Crystals that contain zinc: band gap and mean nearest-neighbour distance

For 13 crystals that contain zinc, the band gap and mean nearest-neighbour distance were calculated with PBE, using VASP. The values are given in the table below. The values of the mean atomic mass follow directly from the chemical formula and are not calculated results.

| crystal | structure | mean atomic mass (u) | band gap (eV) | mean nearest-neighbour distance (Å) |
|---|---|---|---|---|
| LiZnF3 | Cmcm | 25.86 | 4.34 | 2.02 |
| LiZnN | P4_2/mmc | 28.78 | 0.00 | 2.15 |
| Zn2BeO3 | Imm2 | 31.29 | 1.70 | 1.78 |
| V2Zn3O8 | Cmce | 32.77 | 2.66 | 1.81 |
| ZnFeO2 | Pmmm | 38.31 | 0.00 | 2.16 |
| ZnO | P4_2/mmc | 40.69 | 0.00 | 2.03 |
| Ti2ZnPd | P4/mmm | 66.88 | 0.00 | 2.73 |
| ZnGa | Fmm2 | 67.55 | 0.00 | 2.48 |
| Mg2ZnCdSe4 | Pm | 67.79 | 1.49 | 2.55 |
| Zn3HgTeSe2S | Pm | 89.29 | 0.00 | 2.50 |
| ZnCdTeSe | Ima2 | 96.09 | 0.33 | 2.61 |
| MgZnCd2Te4 | I-42m | 103.11 | 1.09 | 2.75 |
| ZnSb4 | P2_1/c | 110.48 | 0.00 | 2.77 |

ZnSb4 is found to have the largest mean nearest-neighbour distance in the table (2.77 Å), while Zn2BeO3 has the smallest (1.78 Å). A larger mean nearest-neighbour distance tends to go with a higher mean atomic mass in this table. This does not hold for Ti2ZnPd and Zn3HgTeSe2S. The mean nearest-neighbour distance of Ti2ZnPd is larger (2.73 Å against 2.50 Å), but its mean atomic mass is lower (66.88 u against 89.29 u). LiZnF3 and Zn2BeO3 constitute a further counterexample. The larger mean nearest-neighbour distance is obtained for LiZnF3, at 2.02 Å compared with 1.78 Å for Zn2BeO3. Nevertheless, the mean atomic mass of LiZnF3 (25.86 u) is lower than the 31.29 u calculated for Zn2BeO3. Calculations of this kind do not show whether all of these crystals can be made, and some of them exist only on paper.